## A comparison of effective hole mass, effective electron mass and band gap among crystals of space group P-43m

Here we give the effective hole mass, effective electron mass and band gap for 7 crystals of space group P-43m. These are calculated values, obtained with MS2 in GPAW. The atomic positions and cell shapes had already been relaxed with PBEsol, not with the method used for these calculations. Mean atomic masses were not computed in this study but derived from the formulas.

| crystal | mean atomic mass (u) | hole mass (mₑ) | electron mass (mₑ) | band gap (eV) |
|---|---|---|---|---|
| CaZn3O4 | 38 | 0.85 | 0.2 | 1.5 |
| AlB3N4 | 14 | 0.65 | 0.4 | 4.0 |
| MgZn3O4 | 36 | 0.62 | 0.2 | 1.3 |
| Si3SnC4 | 31 | 0.60 | 0.5 | 1.9 |
| Ga3AlN4 | 37 | 0.44 | 0.2 | 2.5 |
| Na2Cd3Se4 | 78 | 0.38 | 0.1 | 1.3 |
| Na2Cd3Te4 | 99 | 0.31 | 0.1 | 1.3 |

Where the band gap is larger, the effective electron mass is usually larger too. AlB3N4 goes against the trend when set beside Si3SnC4. Its band gap is larger, 4.0 eV against 1.9 eV, while its effective electron mass is smaller, 0.4 mₑ against 0.5 mₑ.